What follows are calculated transverse speed of sound, maximum zone-centre phonon frequency without LO shift and elastic constant C44 for 14 crystals of the CsCl type. I did the calculations in VASP at the LDA level.

```
crystal  transverse speed of sound (km/s)  max. phonon at Γ, no LO shift (cm⁻¹)  C44 (GPa)
FeCo                                 3.28                                 237.0        150
CaPd                                 1.84                                 167.8         33
AlRh                                 3.51                                 294.6        123
YRh                                  2.13                                 148.7         42
MgAg                                 2.30                                 216.3         60
AlCo                                 4.36                                 346.9        157
TaNb                                 1.96                                 198.7         43
AlRu                                 3.82                                 327.1        141
RuSi                                 3.70                                 237.8         85
TiRu                                 3.63                                 233.4         94
CaTl                                 1.77                                 141.2         37
CaHg                                 1.78                                 141.4         35
CsCl                                 1.79                                 111.7         14
YAg                                  2.13                                 128.1         40
```

The spread in elastic constant C44 is set by AlCo, at 157 GPa, and CsCl, at 14 GPa. Where the elastic constant C44 is higher, the maximum zone-centre phonon frequency without LO shift is mostly higher as well. YAg and CaPd don't fit the trend. Although YAg has the higher elastic constant C44 (40 GPa versus 33 GPa), its maximum zone-centre phonon frequency without LO shift is lower: 128.1 cm⁻¹ against 167.8 cm⁻¹. For the 3 crystals that contain aluminium I get a mean elastic constant C44 of 140 GPa, against 58 GPa for all the others.